## Table of volume per atom and formation energy for crystals of space group C2/m

We calculated the volume per atom and formation energy of 15 crystals of space group C2/m with PBE. The runs were done in VASP. The table shows the results.

```
crystal,volume per atom (Å³),formation energy (eV/atom)
CoCu2Ag,13.29,0.25
HfNbAl4C6,10.63,0.11
Al5In,18.38,0.11
ZrTi,20.40,0.05
Mg5Al2,21.48,0.01
Sm2Mn17C2,12.58,-0.04
Al5Ni,14.98,-0.15
ZrW5N6,11.06,-0.20
ZnCd5Te6,29.24,-0.27
Na2NdCrSb2,30.29,-0.30
Ta2NbAl9,15.96,-0.36
Pt6SiGe3,16.25,-0.46
Hf6TaC7,12.32,-0.98
Y3Sc4N7,12.92,-1.79
Ta6O13,13.75,-2.66
```

The volume per atom and the formation energy show no clear relation in this table. The volume per atom is largest for Na2NdCrSb2 (30.29 Å³) and smallest for HfNbAl4C6 (10.63 Å³).